**Crystals that contain oxygen: calculated band gap and density**

For 10 crystals that contain oxygen, we calculated the band gap and density with HSE06, using VASP 6.6.1, and the results are collected in the table below.

```
crystal,band gap (eV),density (g/cm³)
Zn5CdO6 (R32),2.17,6.08
CdO (rock salt),0.87,8.10
HfPbO4 (I4_1md),2.37,9.51
ZrSnO4 (Pmmn),3.61,6.70
ZrTiO4 (Pmma),3.62,4.40
BaBiO3 (C2/m),0.90,7.97
LaVO4 (I4_1/amd),4.65,4.65
GaInAg2O4 (P2/m),1.70,7.18
HfTiO4 (I-4m2),3.84,6.40
CdSnO3 (R-3),2.80,7.09
```

The highest density in the table belongs to HfPbO4 (9.51 g/cm³), and the lowest belongs to ZrTiO4 (4.40 g/cm³). There is a broad tendency for the band gap to be smaller in crystals whose density is higher. The trend does not hold for HfPbO4 and BaBiO3. Although the density of HfPbO4, 9.51 g/cm³, is higher than that of BaBiO3, 7.97 g/cm³, its band gap is larger, at 2.37 eV against 0.90 eV. The same kind of exception also appears for ZrSnO4 and Zn5CdO6, where the higher density belongs to ZrSnO4 (6.70 g/cm³ against 6.08 g/cm³) and yet the band gap of ZrSnO4 is larger, at 3.61 eV compared with 2.17 eV for Zn5CdO6.